Using CP2K 2026.2 and PBE, we calculated the maximum atomic spin moments for 6 crystals that contain manganese, and the table shows the results. For the geometry, an earlier relaxation with LDA was used. Mean atomic masses need no calculations of this kind, since the formula fixes them.

\begin{tabular}{lrr}
\hline
crystal & mean atomic mass (u) & max. spin moment of an atom (μB) \\
\hline
Mn4Ni3Pd (Im-3m) & 62.8 & 3.822 \\
Mn2CO (R-3m) & 34.5 & 2.948 \\
Mn2SiO4 (I-42m) & 28.9 & 4.818 \\
MnPdGe (P-62m) & 78.0 & 3.847 \\
Mn2SeO (I-4m2) & 51.2 & 3.427 \\
MnSe (Cmc2\_1) & 67.0 & 4.434 \\
\hline
\end{tabular}

Sorting the crystals by mean atomic mass does not bring any clear order to their maximum atomic spin moments. Of all the crystals here, Mn2SiO4 has the largest maximum atomic spin moment (4.818 μB) and Mn2CO the smallest (2.948 μB).